**Point defects in crystals that contain selenium, with outward shift of the neighbours, defect formation energy and maximum shift of a host atom**

Below are 10 point defects in crystals that contain selenium, each with its outward shift of the neighbours, defect formation energy and maximum shift of a host atom as calculated with PBE+D3(BJ) in the unnamed plane-wave code.

| crystal | crystal structure | defect | mean outward shift of neighbours (Å) | defect formation energy (eV) | max. shift of a host atom (Å) |
|---|---|---|---|---|---|
| Hf5Se3S7 | P3m1 | Hf vacancy (site 2 of 5), cell of 44 atoms | -0.2 | 7.29 | 1.0 |
| GeSeS | P2/m | Ge vacancy (next to 4 S and 2 Se), cell of 23 atoms | 0.1 | 3.34 | 0.6 |
| TiPt3Se7S | Pm | Pt vacancy (next to 2 S and 4 Se), cell of 23 atoms | -0.1 | 3.02 | 0.5 |
| Sb4Te3Se3 | C2/m | Te vacancy (6-fold site), cell of 29 atoms | -0.2 | 1.61 | 0.3 |
| Hf3TaTeSe7 | P3m1 | Se vacancy (site 7 of 7), cell of 35 atoms | 0.3 | 3.69 | 0.3 |
| BiSb3Te5Se | Cm | Te vacancy (site 2 of 5), cell of 29 atoms | -0.2 | 1.65 | 0.2 |
| ZrHf3Se3S5 | Cm | Se vacancy (site 2 of 3), cell of 23 atoms | 0.0 | 3.67 | 0.1 |
| W2Mo2TeSe7 | P3m1 | W vacancy (site 2 of 2), cell of 35 atoms | 0.0 | 4.88 | 0.1 |
| WMoSe4 | P-6m2 | W vacancy, cell of 23 atoms | 0.0 | 4.83 | 0.1 |
| ZrHf2Se6 | C2/m | Zr-on-Hf antisite, cell of 27 atoms | 0.0 | -0.05 | 0.0 |

Knowing the defect formation energy of a crystal in this table tells us little about its maximum shift of a host atom.

Neutral defects only, with atoms exchanged with the pure elements.